Calculated maximum shift of a host atom, outward shift of the neighbours and defect formation energy for silver vacancies

Calculations with PET-MAD-S 1.6 in UPET provide the maximum shift of a host atom, outward shift of the neighbours and defect formation energy of the 8 silver vacancies compiled below.

\begin{tabular}{lrrrrr}
\hline
crystal & crystal structure & defect & max. shift of a host atom (Å) & mean outward shift of neighbours (Å) & defect formation energy (eV) \\
\hline
AlCu2Ag2 & I4mm & Ag vacancy (next to 8 Ag and 5 Cu), cell of 24 atoms & 0.13 & -0.04 & 1.08 \\
KAgMo2C2 & P-6m2 & Ag vacancy, cell of 23 atoms & 0.05 & 0.00 & 1.36 \\
NaAgSe & P4/nmm & Ag vacancy, cell of 23 atoms & 0.33 & 0.04 & 0.77 \\
MgAg2 & C2/m & Ag vacancy (site 2 of 3), cell of 35 atoms & 0.12 & -0.03 & 0.96 \\
InAgS2 & Fdd2 & Ag vacancy, −1\% biaxial strain in the (110) plane, cell of 31 atoms & 0.22 & -0.18 & 0.69 \\
RbAgF3 & cubic perovskite & Ag vacancy, cell of 34 atoms & 0.24 & 0.21 & 2.04 \\
MgAg3 & I4/mmm & Ag vacancy (site 2 of 2), cell of 31 atoms & 0.10 & -0.04 & 0.82 \\
AgO & I4\_1/a & Ag vacancy (2-fold site), cell of 31 atoms & 0.22 & 0.14 & 1.33 \\
\hline
\end{tabular}

In most cases, the outward shift of the neighbours is larger where the defect formation energy is higher. The Ag vacancy in AlCu2Ag2 and the Ag vacancy in NaAgSe depart from this tendency. The Ag vacancy in AlCu2Ag2 has the higher defect formation energy (1.08 eV against 0.77 eV), yet its outward shift of the neighbours (-0.04 Å) is smaller than that of the Ag vacancy in NaAgSe (0.04 Å). The defect formation energy of the Ag vacancy in RbAgF3, 2.04 eV, is the highest defect formation energy in the set. At the other end lies the Ag vacancy in InAgS2, with 0.69 eV. The energies given are for neutral defects, where atoms are exchanged with the pure elements.